## Computed band gaps for a set of crystals that contain oxygen

For 12 crystals that contain oxygen, we report the band gaps as obtained from calculations with PW91, run in GPAW. The calculations start from crystal structures that had previously been relaxed with PBEsol. The column with the mean atomic mass is taken from the formula of each crystal rather than from the calculations.

```
crystal,structure,band gap (eV),mean atomic mass (u)
Bi2SeO2,I4/mmm,0.50,105.79
Ba2TaSnO6,Fm-3m,0.00,67.03
Ta2O5,Pbam,2.99,63.13
HfTiTa2O8,Cmm2,0.00,59.69
Ba2ScTaO6,P4/mmm,2.92,59.66
BiVO4,I4_1/amd,2.46,53.99
SbO2,C2/c,2.16,51.25
SrSc2PbO6,P4/mmm,0.00,48.07
MoO2,fluorite,0.39,42.65
GeSnO4,Pmn2_1,0.80,42.56
GaCuO2,P6_3/mmc,0.98,41.32
MgCoO2,R-3m,0.00,28.81
```

In this table, the band gap and the mean atomic mass show no clear relation to each other.

These results do not establish that all of the crystals can be made. Some of them exist only on paper.